Comparing mean nearest-neighbour distance and surface energy in films with (11-20) faces that contain phosphorus

The table below lists the mean nearest-neighbour distance and surface energy of 8 films with (11-20) faces that contain phosphorus. All values were calculated with SevenNet-0 in SevenNet.

| crystal | crystal structure | film | mean nearest-neighbour distance (Å) | surface energy (J/m²) |
|---|---|---|---|---|
| In3SbAsP(11-20) | P3m1 | 8.7 Å | 2.65 | 0.353 |
| Ga5Sb2As2P(11-20) | R3m | 8.2 Å | 2.48 | 0.419 |
| Al4SbAs2P(11-20) | R3m | 8.2 Å | 2.43 | 0.527 |
| Ga3InP4(11-20) | P3m1 | 9.9 Å | 2.38 | 0.552 |
| Ga2AsP(11-20) | R3m | 5.9 Å | 2.38 | 0.629 |
| Al5As3P2(11-20) | R3m | 8.0 Å | 2.39 | 0.659 |
| Mg3P2(11-20) | P-3m1 | 6.2 Å | 2.56 | 0.849 |
| MoP(11-20) | WC type | 4.9 Å | 2.44 | 1.535 |

Among these crystals, the surface energy is highest for MoP(11-20), where it reaches 1.535 J/m². It is lowest for In3SbAsP(11-20), at 0.353 J/m². In this table, the mean nearest-neighbour distance and the surface energy do not seem to be related in any clear way. On average, the surface energy is 0.517 J/m² for the 5 crystals that contain arsenic and 0.979 J/m² for all the others.